The 10 crystals of three elements in the table are listed with their volume per atom, longitudinal speed of sound, formation energy and Poisson's ratio. These were obtained from calculations with PBEsol in SIESTA.

| crystal | volume per atom (Å³) | longitudinal speed of sound (km/s) | formation energy (eV/atom) | Poisson's ratio |
|---|---|---|---|---|
| AgInTe2 (P-4m2) | 33.7 | 3.312 | −0.133 | 0.376 |
| MgZnSe2 (R3m) | 24.8 | 4.415 | −0.903 | 0.351 |
| MgCdGe (half-Heusler) | 21.9 | 4.089 | −0.105 | 0.307 |
| LiMgBi (half-Heusler) | 26.0 | 3.444 | −0.418 | 0.220 |
| BaCd2P2 (P-3m1) | 24.8 | 4.359 | −0.650 | 0.246 |
| ScIn3N4 (Pm-3m) | 12.5 | 6.511 | −0.536 | 0.246 |
| TiMoN2 (P-6m2) | 9.7 | 9.268 | −1.479 | 0.224 |
| Hf3MoC4 (Pm-3m) | 11.7 | 6.705 | −0.755 | 0.209 |
| K3AgBr4 (Pm-3m) | 31.3 | 3.050 | −1.558 | 0.320 |
| NiAuSn8 (C222) | 23.9 | 3.468 | −0.098 | 0.330 |

The longitudinal speed of sound tends to fall as the volume per atom rises. An exception: MgZnSe2, with a larger volume per atom than MgCdGe (24.8 Å³ against 21.9 Å³), has a longitudinal speed of sound of 4.415 km/s, which is higher than the 4.089 km/s of MgCdGe. In the table, TiMoN2 has the highest longitudinal speed of sound, at 9.268 km/s, and K3AgBr4 has the lowest longitudinal speed of sound, at 3.050 km/s.